For 11 point defects in crystals that contain silicon, defect formation energy, maximum shift of a host atom and outward shift of the neighbours were calculated with MACE-MPA-0, using MACE 0.3.16.

| crystal | crystal structure | defect | defect formation energy (eV) | max. shift of a host atom (Å) | mean outward shift of neighbours (Å) |
|---|---|---|---|---|---|
| WMoSi3Ge | P4mm | W-on-Si antisite (next to 4 Ge, 4 Mo, 1 Si and 1 W), cell of 24 atoms | 2.881 | 0.04 | 0.0 |
| WSi2 | I4/mmm | Si-on-W antisite, cell of 27 atoms | 3.083 | 0.06 | 0.0 |
| Si4GeC | P3m1 | Si-on-Ge antisite, cell of 24 atoms | −0.207 | 0.07 | 0.0 |
| SiGe4C | P3m1 | Si-on-Ge antisite (site 3 of 4), cell of 24 atoms | −0.097 | 0.07 | 0.0 |
| LiYAlSi2 | Imm2 | Li vacancy, cell of 34 atoms | 1.346 | 0.07 | 0.0 |
| SiGeO4 | P2_1/c | O vacancy (next to 1 Ge and 2 Si), cell of 35 atoms | 5.276 | 0.19 | 0.1 |
| OsSi | R3 | Si-on-Os antisite (13-fold site), +1% biaxial strain in the (111) plane, cell of 32 atoms | 0.708 | 0.20 | 0.0 |
| Ba2SrSi6 | P-1 | Si vacancy (site 1 of 3), cell of 35 atoms | 0.651 | 0.22 | 0.0 |
| Ti2SiGe | P2/m | Ge vacancy, cell of 23 atoms | 1.672 | 0.33 | −0.1 |
| Si | Cmcm | Si vacancy (site 2 of 3), cell of 59 atoms | 2.583 | 0.41 | −0.3 |
| SiGe | Cm | Si vacancy (site 4 of 5), cell of 29 atoms | 2.038 | 2.00 | −0.5 |

The largest maximum shift of a host atom belongs to the Si vacancy in SiGe (2.00 Å), the smallest to the W-on-Si antisite in WMoSi3Ge (0.04 Å). A smaller outward shift of the neighbours is mostly found in crystals whose maximum shift of a host atom is larger. The trend fails for the O vacancy in SiGeO4 against the W-on-Si antisite in WMoSi3Ge. Maximum shift of a host atom: 0.19 Å and 0.04 Å. Outward shift of the neighbours: 0.1 Å and 0.0 Å. So the O vacancy in SiGeO4 has the larger maximum shift of a host atom, yet its outward shift of the neighbours is larger. The defects carry no charge. Atoms removed or added are exchanged with the pure elements.